**Table of maximum atomic spin moment, change in volume per atom and distance to the site's neighbours for point defects in crystals that contain iron**

The table lists the maximum atomic spin moment, change in volume per atom and distance to the site's neighbours of 11 point defects in crystals that contain iron, calculated with PBEsol in the unnamed code.

```
crystal	crystal structure	defect	max. spin moment of an atom (μB)	change in volume (%)	mean distance to neighbours (Å)
FeCoPt2	Cmmm	12.5% Ni	3.00	-0.1	2.6505
Fe2Co3Cu3	P4mm	8.33% Zn	2.59	0.2	2.5146
FeNiCu	P3m1	Mn-doped, cell of 27 atoms	2.41	0.0	2.4947
FeNi	Fmmm	6.25% Cu	2.59	0.2	2.4873
MnFe2Co	P4mm	12.5% Ti	2.60	1.0	2.4585
Mn3Fe3Co2	P-4m2	16.7% Ni	2.56	0.3	2.4469
Al3Fe5	Im-3m	Ga-doped, cell of 32 atoms	2.17	0.1	2.4306
AlFeCo2	Heusler	Ge-doped, cell of 32 atoms	2.76	0.2	2.4241
Fe2SeO	Cmmm	Br-doped, cell of 32 atoms	2.77	3.9	2.3567
FePS	P2_1/c	12.5% Si	0.21	0.6	2.2942
FeAl2O4	spinel	Bi-doped, cell of 28 atoms	2.94	5.4	2.1491
```

FeCoPt2 with 12.5% Ni has the largest distance to the site's neighbours (2.6505 Å) and Bi-doped FeAl2O4 the smallest distance to the site's neighbours (2.1491 Å). A larger change in volume per atom mostly goes with a smaller distance to the site's neighbours, though not in every case.

MnFe2Co with 12.5% Ti runs against this trend: its change in volume per atom is larger than that of Ge-doped AlFeCo2 (1.0 % against 0.2 %), yet its distance to the site's neighbours is larger (2.4585 Å against 2.4241 Å). Grouping the crystals by whether they contain cobalt gives a mean distance to the site's neighbours of 2.4989 Å for the 5 that do and 2.3688 Å for the others.